### How crystals that contain selenium compare in formation energy and mean nearest-neighbour distance

The formation energy and mean nearest-neighbour distance shown for these 11 crystals that contain selenium are calculated values, obtained with PBE+D3(BJ) in VASP. A calculation can describe a crystal without showing that it can be made. Some of the crystals here exist only on paper.

| crystal | formation energy (eV/atom) | mean nearest-neighbour distance (Å) |
|---|---|---|
| In3Sb3SeS8 (Cm) | -0.49 | 2.62 |
| SnSeS (R3m) | -0.20 | 2.71 |
| Pt3Sn2Se10 (P-3m1) | -0.37 | 2.61 |
| NbWSe4 (Pmn2_1) | -0.60 | 2.56 |
| ZrTi2Se3S3 (P3m1) | -1.32 | 2.52 |
| Pt3SnSe2S6 (P3m1) | -0.44 | 2.47 |
| Cd8Se3S5 (P3m1) | -0.62 | 2.56 |
| VMoTeSeS2 (P3m1) | -0.72 | 2.45 |
| Ta2PtWSe8 (P3m1) | -0.50 | 2.57 |
| TaNbPdSe6 (Cm) | -0.68 | 2.53 |
| Sb4Se3S3 (Cm) | -0.30 | 2.72 |

At the top stands SnSeS, whose formation energy of -0.20 eV/atom is the highest in the table. At the other end lies ZrTi2Se3S3, at -1.32 eV/atom. Where the mean nearest-neighbour distance is larger, the formation energy is usually higher too.

Cd8Se3S5 and Pt3SnSe2S6 do not fit the pattern. The mean nearest-neighbour distance of Cd8Se3S5, 2.56 Å, is larger than that of Pt3SnSe2S6, 2.47 Å, but its formation energy is lower: -0.62 eV/atom versus -0.44 eV/atom. Splitting the table helps: the 3 entries that contain tin average -0.34 eV/atom in formation energy, the remaining ones -0.65 eV/atom.